# The longitudinal speed of sound and transverse speed of sound of crystals that contain nickel

This table covers 9 crystals that contain nickel. For each, the longitudinal speed of sound and transverse speed of sound were computed with r2SCAN+rVV10. VASP was used.

```
crystal                   longitudinal speed of sound (km/s)  transverse speed of sound (km/s)
ZrNi3 (Cu3Au type)                                      5.67                               2.8
GaNi3 (Cu3Au type)                                      5.95                               3.1
Ni3Ge (Cu3Au type)                                      6.15                               3.3
KNiF3 (cubic perovskite)                                6.17                               3.4
NiSb2O6 (P-31m)                                         6.31                               3.4
Ba2NiMoO6 (Fm-3m)                                       6.18                               3.4
TiNi3 (Cu3Au type)                                      6.67                               3.7
Ni3Si (Cu3Au type)                                      7.01                               3.8
NiAs2O6 (P-31m)                                         7.42                               4.2
```

Of all entries, the transverse speed of sound of NiAs2O6 is highest (4.2 km/s). That of ZrNi3 is lowest (2.8 km/s). When the crystals are compared, a higher transverse speed of sound is usually matched by a higher longitudinal speed of sound.